Here we have 15 crystals of space group Cmcm, and the table gives their density and formation energy as we calculate them with r2SCAN in the unnamed plane-wave code.

\begin{tabular}{lrr}
\hline
crystal & density (g/cm³) & formation energy (eV/atom) \\
\hline
Rh2W & 15.111 & -0.216 \\
Hf3Co2Si3 & 10.241 & -0.818 \\
MgZn3Ag2 & 7.493 & -0.005 \\
Zr3Te2Se & 7.359 & -1.094 \\
Ti3Ru & 6.517 & -0.397 \\
YGa2N3 & 6.495 & -0.633 \\
SrSnO3 & 6.381 & -2.416 \\
Cs2PbO3 & 6.370 & -1.359 \\
ThAl4Co & 6.179 & -0.484 \\
SrCuO2 & 5.640 & -1.801 \\
SrZnO2 & 5.575 & -2.319 \\
CaNiO2 & 4.391 & -2.074 \\
CaTeO4 & 4.200 & -1.787 \\
CaSeO4 & 3.635 & -1.811 \\
CaSO4 & 2.967 & -2.399 \\
\hline
\end{tabular}

If we compare any two crystals, the one with the higher density most often has the higher formation energy as well. SrSnO3 breaks this: its density is 6.381 g/cm³ against 4.200 g/cm³ for CaTeO4, so it has the higher density, yet its formation energy of -2.416 eV/atom is lower than the -1.787 eV/atom of CaTeO4. Hf3Co2Si3 and Ti3Ru break the pattern too: Hf3Co2Si3 has the higher density (10.241 g/cm³ against 6.517 g/cm³), yet its formation energy is lower, -0.818 eV/atom against -0.397 eV/atom. CaSO4 2.967 g/cm³, CaSeO4 3.635 g/cm³, CaTeO4 4.200 g/cm³: we swap one element for the next one down its group, and the density goes up at every step.